For 6 crystals that contain lutetium, the table shows the Fermi velocity and density of states near the Fermi level. These were obtained from LDA calculations in FLEUR MaX-R8.1. All structures had first been relaxed with PBE. The column with the mean atomic mass is not a computed result. It is derived from the formula.

```
crystal            mean Fermi velocity (×10⁵ m/s)  DOS within 0.2 eV of the Fermi level (states/eV per atom)  mean atomic mass (u)
LuAu (CsCl type)                            7.040                                                       0.49                185.97
LuScBiSb (R3m)                              6.587                                                       0.18                137.67
LuAg (CsCl type)                            6.123                                                       0.55                141.42
LuHg (CsCl type)                            5.155                                                       0.71                187.78
Li2LuIn (Heusler)                           3.885                                                       0.22                 75.92
LuHf (WC type)                              2.719                                                       1.29                176.73
```

The density of states near the Fermi level ranges from 0.18 states/eV per atom for LuScBiSb to 1.29 states/eV per atom for LuHf. The density of states near the Fermi level and the mean atomic mass tend to rise together. Where the density of states near the Fermi level is higher, the mean atomic mass is mostly higher too. Compare LuAg with LuAu. The density of states near the Fermi level is higher for LuAg (0.55 states/eV per atom) than for LuAu (0.49 states/eV per atom). Still, the mean atomic mass of LuAg is lower, at 141.42 u against 185.97 u.